**Surface energy, density of states near the Fermi level and maximum atomic spin moment of films with (0001) faces that contain cobalt**

For each of 8 films with (0001) faces that contain cobalt, we calculated the surface energy, density of states near the Fermi level and maximum atomic spin moment with PBEsol, using VASP.

| crystal | crystal structure | film | surface energy (J/m²) | DOS within 0.2 eV of the Fermi level (states/eV per atom) | max. spin moment of an atom (μB) |
|---|---|---|---|---|---|
| Co3W(0001) | P6_3/mmc | 6.1 Å | 3.2 | 1.0 | 0.7 |
| Co3Mo(0001) | P6_3/mmc | 4.0 Å | 2.9 | 1.3 | 0.8 |
| Co(0001) | hcp | 15.9 Å | 2.5 | 0.9 | 1.7 |
| CoNi2(0001) | CdI2 type | 12.0 Å | 2.2 | 1.3 | 1.7 |
| Co2Ni(0001) | CdI2 type | 12.0 Å | 2.7 | 1.2 | 1.8 |
| CoNi3(0001) | P6_3/mmc | 8.0 Å | 2.3 | 1.4 | 1.8 |
| FeCo2(0001) | P-3m1 | 6.1 Å | 2.5 | 1.2 | 2.4 |
| TiCoO3(0001) | R-3 | 18.4 Å | 0.9 | 0.7 | 2.5 |

The maximum atomic spin moment ranges from 0.7 μB for Co3W(0001) to 2.5 μB for TiCoO3(0001). Where the maximum atomic spin moment is larger, the surface energy is usually lower. The trend has exceptions. FeCo2(0001) has a larger maximum atomic spin moment than CoNi2(0001) (2.4 μB against 1.7 μB), yet its surface energy, 2.5 J/m², is higher than that of CoNi2(0001), 2.2 J/m².